Formation energy and transverse speed of sound of crystals that contain titanium

For 12 crystals that contain titanium, the formation energy and transverse speed of sound were calculated with MACE-MPA-0, using MACE 0.3.16. The results are gathered in the table below.

| crystal | formation energy (eV/atom) | transverse speed of sound (km/s) |
|---|---|---|
| TiTaMo2 (Heusler) | −0.124 | 2.040 |
| Ti3Al2Mo3C4 (P3m1) | −0.511 | 4.485 |
| Ti5Mo2C3N4 (Cm) | −1.141 | 5.153 |
| Ti3Ta2CuPt4 (P4mm) | −0.634 | 2.282 |
| Ba2TiRuO6 (Amm2) | −2.549 | 3.131 |
| TiN (rock salt) | −1.778 | 5.514 |
| ZrTiW12 (Cmmm) | 0.010 | 2.597 |
| TiAlNiRh (P4mm) | −0.736 | 2.754 |
| TiMoCN (P4mm) | −0.768 | 4.458 |
| ZrTi4N5 (I4/m) | −1.726 | 4.878 |
| Ti3NbCo8 (R3m) | −0.270 | 2.929 |
| TiIr2W (P4/mmm) | −0.518 | 2.397 |

- The transverse speed of sound and the formation energy tend to move in opposite directions: where the transverse speed of sound is higher, the formation energy is mostly lower.
- An exception is Ti3Al2Mo3C4. Its transverse speed of sound (4.485 km/s) is higher than that of TiAlNiRh (2.754 km/s), while its formation energy (−0.511 eV/atom) is higher than that of TiAlNiRh (−0.736 eV/atom).
- A further exception is Ti5Mo2C3N4 compared with Ba2TiRuO6: its transverse speed of sound is higher (5.153 km/s against 3.131 km/s), yet its formation energy is higher (−1.141 eV/atom against −2.549 eV/atom).
- Among the crystals in the table, ZrTiW12 has the highest formation energy (0.010 eV/atom), and Ba2TiRuO6 has the lowest formation energy (−2.549 eV/atom).